## Calculated basal-plane thermal expansion coefficient at 300 K, Debye temperature and longitudinal speed of sound of crystals that contain cobalt

Given below: basal-plane thermal expansion coefficient at 300 K, Debye temperature and longitudinal speed of sound of 8 crystals that contain cobalt. All values were calculated with PET-OMAD-S, using UPET 0.3.1.

| crystal | basal-plane thermal expansion coefficient at 300 K (×10⁻⁶/K) | elastic Debye temperature (K) | longitudinal speed of sound (km/s) |
|---|---|---|---|
| CoBi (NiAs type) | 19.0 | 270.1 | 3.9 |
| CoRuSi2 (P4/mmm) | 13.3 | 522.8 | 6.9 |
| LiCoO2 (R-3m) | 9.5 | 692.4 | 7.3 |
| Co3IrSi4 (R3) | 9.4 | 496.1 | 6.4 |
| Co3NiSi4 (R3) | 9.4 | 606.6 | 7.4 |
| CoPdO2 (R-3m) | 6.6 | 503.4 | 6.5 |
| CoSb (NiAs type) | 6.2 | 358.5 | 5.0 |
| CoPtO2 (R-3m) | 5.4 | 458.1 | 5.8 |

Range of the basal-plane thermal expansion coefficient at 300 K: from 5.4 ×10⁻⁶/K for CoPtO2 to 19.0 ×10⁻⁶/K for CoBi. The Debye temperature does not follow the basal-plane thermal expansion coefficient at 300 K in any clear way. For the 3 crystals that contain oxygen, the basal-plane thermal expansion coefficient at 300 K averages 7.2 ×10⁻⁶/K. For the remaining crystals it averages 11.5 ×10⁻⁶/K.